# Table of density and mean nearest-neighbour distance for crystals that contain tin

The table lists the density and mean nearest-neighbour distance of 9 crystals that contain tin, calculated with PBEsol+SOC in VASP.

```
crystal	structure	density (g/cm³)	mean nearest-neighbour distance (Å)
SnO2	Fd-3m	2.896	1.91
SiSn	P-6m2	4.505	2.48
Si4Ge3Sn3	Imm2	4.565	2.49
Ge3Sn	P-4m2	5.386	2.54
Ge3Sn	P3m1	5.389	2.52
SnSe	rock salt	6.245	2.97
SnPbTe2	R-3m	7.497	3.16
Ni3Sn	P6_3/mmc	9.838	2.53
PtSn	NiAs type	13.026	2.73
```

The density ranges from 2.896 g/cm³ for SnO2 to 13.026 g/cm³ for PtSn. Where the mean nearest-neighbour distance is larger, the density is usually higher too. Compare SnSe and Ni3Sn: the mean nearest-neighbour distance is 2.97 Å for SnSe and 2.53 Å for Ni3Sn, yet the density of SnSe, 6.245 g/cm³, is lower than that of Ni3Sn, 9.838 g/cm³. A further exception is SnPbTe2, which has a larger mean nearest-neighbour distance than PtSn (3.16 Å against 2.73 Å) but a lower density (7.497 g/cm³ against 13.026 g/cm³). In mean nearest-neighbour distance, Ge3Sn (P3m1) and Ni3Sn are close, at 2.52 Å and 2.53 Å, yet in density they are well apart, at 5.389 g/cm³ and 9.838 g/cm³.